**Calculated distance to the site's neighbours and change in volume per atom of tin-doped crystals that contain antimony**

For 10 tin-doped crystals that contain antimony, the distance to the site's neighbours and change in volume per atom were calculated in the unnamed plane-wave code at the PBE level and are listed in the table.

\begin{tabular}{lrrrr}
\hline
crystal & crystal structure & defect & mean distance to neighbours (Å) & change in volume (\%) \\
\hline
Cs3Sb2Br9 & P-3m1 & Sn-doped, cell of 28 atoms & 2.8224 & -0.744 \\
CrSb2 & Pnnm & Sn-doped, cell of 24 atoms & 2.8114 & -0.196 \\
AlGa3Sb2P2 & Cm & Sn-doped, cell of 32 atoms & 2.6167 & -0.172 \\
Al2Ga2InSb5 & R3m & Sn-doped, cell of 40 atoms & 2.6702 & -0.119 \\
GaSb & zinc blende & Sn-doped, cell of 32 atoms & 2.6582 & -0.041 \\
In7Sb3As4 & C2 & Sn-doped, cell of 28 atoms & 2.7648 & 0.904 \\
In2SbAs & P-4m2 & Sn-doped, cell of 32 atoms & 2.8277 & 1.282 \\
Al4SbAsP2 & Pm & Sn-doped, cell of 32 atoms & 2.6211 & 1.487 \\
Al4Ga4Sb5As3 & Cm & Sn-doped, cell of 32 atoms & 2.8119 & 1.779 \\
Ga2SbAs & R3m & Sn-doped, cell of 28 atoms & 2.7729 & 2.683 \\
\hline
\end{tabular}

We see no clear link between the distance to the site's neighbours and the change in volume per atom among these crystals. At the two ends of the distance to the site's neighbours range are Sn-doped In2SbAs, with 2.8277 Å, and Sn-doped AlGa3Sb2P2, with 2.6167 Å. Crystals that contain aluminium (4 of them) average 2.6800 Å in distance to the site's neighbours, compared with 2.7762 Å for the remaining entries. Close in distance to the site's neighbours (2.7648 Å against 2.7729 Å), Sn-doped In7Sb3As4 and Sn-doped Ga2SbAs still differ clearly in change in volume per atom (0.904 % against 2.683 %).